## Table: maximum shift of a host atom, outward shift of the neighbours and gap between filled and empty levels for point defects in crystals that contain selenium

In this table you will find 13 point defects in crystals that contain selenium. I computed their maximum shift of a host atom, outward shift of the neighbours and gap between filled and empty levels with PBE+D3(BJ), running GPAW 26.7.0.

<table>
<tr><th>crystal</th><th>crystal structure</th><th>defect</th><th>max. shift of a host atom (Å)</th><th>mean outward shift of neighbours (Å)</th><th>gap between filled and empty levels (eV)</th></tr>
<tr><td>W2SeS3</td><td>P3m1</td><td>Se-on-S antisite (site 2 of 3), cell of 24 atoms</td><td>0.03</td><td>0.024</td><td>0.81</td></tr>
<tr><td>Mo4Se3S5</td><td>Pm</td><td>Se-on-S antisite (site 4 of 5), cell of 24 atoms</td><td>0.03</td><td>0.025</td><td>0.63</td></tr>
<tr><td>Mo2Se3S</td><td>P3m1</td><td>Se-on-S antisite, cell of 24 atoms</td><td>0.03</td><td>0.027</td><td>0.66</td></tr>
<tr><td>W3MoSe3S5</td><td>Cm</td><td>S vacancy (site 5 of 5), cell of 23 atoms</td><td>0.05</td><td>-0.035</td><td>0.23</td></tr>
<tr><td>GaInSeS</td><td>P3m1</td><td>Se-on-S antisite (site 4 of 4), cell of 48 atoms</td><td>0.07</td><td>0.064</td><td>0.56</td></tr>
<tr><td>Ga6TeSe5</td><td>Cm</td><td>Te-on-Se antisite (site 5 of 5), cell of 36 atoms</td><td>0.08</td><td>0.068</td><td>0.68</td></tr>
<tr><td>Ga4TeSe2S</td><td>P3m1</td><td>S vacancy (site 1 of 2), cell of 47 atoms</td><td>0.21</td><td>-0.207</td><td>0.00</td></tr>
<tr><td>Ga2SeS</td><td>P3m1</td><td>S vacancy (site 1 of 4), cell of 47 atoms</td><td>0.29</td><td>-0.292</td><td>0.52</td></tr>
<tr><td>GaSe</td><td>P6_3mc</td><td>Se vacancy (site 3 of 4), cell of 47 atoms</td><td>0.38</td><td>-0.381</td><td>0.39</td></tr>
<tr><td>WMoSe4</td><td>P-6m2</td><td>Se-on-Mo antisite, −1.2% biaxial strain in the (0001) plane, cell of 24 atoms</td><td>0.47</td><td>0.184</td><td>0.00</td></tr>
<tr><td>Mo2TeSe3</td><td>Pmn2_1</td><td>Se-on-Mo antisite (next to 6 Se), cell of 24 atoms</td><td>0.57</td><td>0.199</td><td>0.00</td></tr>
<tr><td>Ga8Te3Se3S2</td><td>Pm</td><td>S vacancy (site 1 of 2), cell of 31 atoms</td><td>0.77</td><td>0.359</td><td>0.52</td></tr>
<tr><td>ZrSnSe2S2</td><td>Pm</td><td>Zr vacancy, cell of 23 atoms</td><td>0.78</td><td>0.022</td><td>0.20</td></tr>
</table>

On the whole, crystals with a larger gap between filled and empty levels have a smaller maximum shift of a host atom, though the rule is not strict. I would point to the S vacancy in Ga8Te3Se3S2 and the S vacancy in Ga4TeSe2S as a case that goes against this. Although the S vacancy in Ga8Te3Se3S2 has the larger gap between filled and empty levels (0.52 eV, compared with 0.00 eV), its maximum shift of a host atom (0.77 Å) is larger than that of the S vacancy in Ga4TeSe2S (0.21 Å).